## Crystals that contain hafnium: Young's modulus, Poisson's ratio and longitudinal speed of sound

The following table collects calculated Young's modulus, Poisson's ratio and longitudinal speed of sound for 8 crystals that contain hafnium. We obtain them with SevenNet-l3i5 in SevenNet.

```
crystal      structure  Young's modulus (GPa)  Poisson's ratio  longitudinal speed of sound (km/s)
BaSrHf2O6       Pmc2_1                    232           0.2425                                5.94
Ba4Zr3HfO12      Im-3m                    227           0.2495                                6.47
ZrHfCN            P2/m                    335           0.2602                                6.44
Ba3HfNb2O9      P4/mmm                    207           0.2876                                6.20
Zr2HfN3           Immm                    317           0.2895                                6.70
Zr2HfVN4          Pmm2                    281           0.3144                                6.79
ZrHf2NbN4        I-4m2                    275           0.3313                                6.21
Hf3As2            C2/m                    130           0.3347                                4.10
```

In most cases, a crystal with a higher longitudinal speed of sound also shows a higher Young's modulus. The tendency does not hold for Ba4Zr3HfO12 and ZrHf2NbN4. Although Ba4Zr3HfO12 has a higher longitudinal speed of sound (6.47 km/s against 6.21 km/s), its Young's modulus is lower than that of ZrHf2NbN4 (227 GPa against 275 GPa). Crystals that contain nitrogen, 4 in this table, reach a mean Young's modulus of 302 GPa, while the others average 199 GPa. Of all entries, ZrHfCN has the highest Young's modulus, at 335 GPa, and Hf3As2 the lowest Young's modulus, at 130 GPa. Compare Ba4Zr3HfO12 and ZrHfCN: the longitudinal speed of sound is 6.47 km/s and 6.44 km/s, nearly equal, while the Young's modulus is 227 GPa and 335 GPa.